# Results for crystals that contain molybdenum: volume per atom and formation energy

This table covers 14 crystals that contain molybdenum. The volume per atom and formation energy shown for each were computed with r2SCAN, and the runs were done in GPAW 26.7.0.

| crystal | structure | volume per atom (Å³) | formation energy (eV/atom) |
|---|---|---|---|
| TaIr2MoSi2 | Pmn2_1 | 14.494 | -0.72 |
| NiPd2MoGe2 | P-4m2 | 14.838 | -0.13 |
| Hf4Mo2CN5 | P-3m1 | 11.215 | -1.10 |
| MoN | P6_3mc | 10.043 | -0.51 |
| HfWMoC2 | R3m | 12.678 | -0.25 |
| NbMoB4 | P6/mmm | 8.965 | -0.51 |
| RuMo | CsCl type | 14.994 | 0.32 |
| VMoGe3As | Cm | 14.892 | -0.12 |
| Pd3Mo2 | Cmcm | 15.032 | -0.02 |
| AgMo | CsCl type | 16.417 | 1.03 |
| Ti3Cu5Mo2 | P3m1 | 14.176 | 0.19 |
| W2Mo2Si5Ge3 | Amm2 | 14.054 | -0.22 |
| AlIrMo6 | Pm-3 | 15.280 | -0.18 |
| Ti3MoSi4 | Pm | 14.537 | -0.66 |

If you sort the crystals by formation energy, the volume per atom mostly increases along with it, though a few crystals break the pattern. Compare Ti3Cu5Mo2 and AlIrMo6. The formation energy is higher for Ti3Cu5Mo2 (0.19 eV/atom against -0.18 eV/atom), but the volume per atom of Ti3Cu5Mo2 is smaller (14.176 Å³ against 15.280 Å³), contrary to the trend. Of all the crystals listed, AgMo has the highest formation energy (1.03 eV/atom) and Hf4Mo2CN5 the lowest (-1.10 eV/atom).

Whether all of these crystals can actually be made is not something these calculations tell us. Some exist only on paper.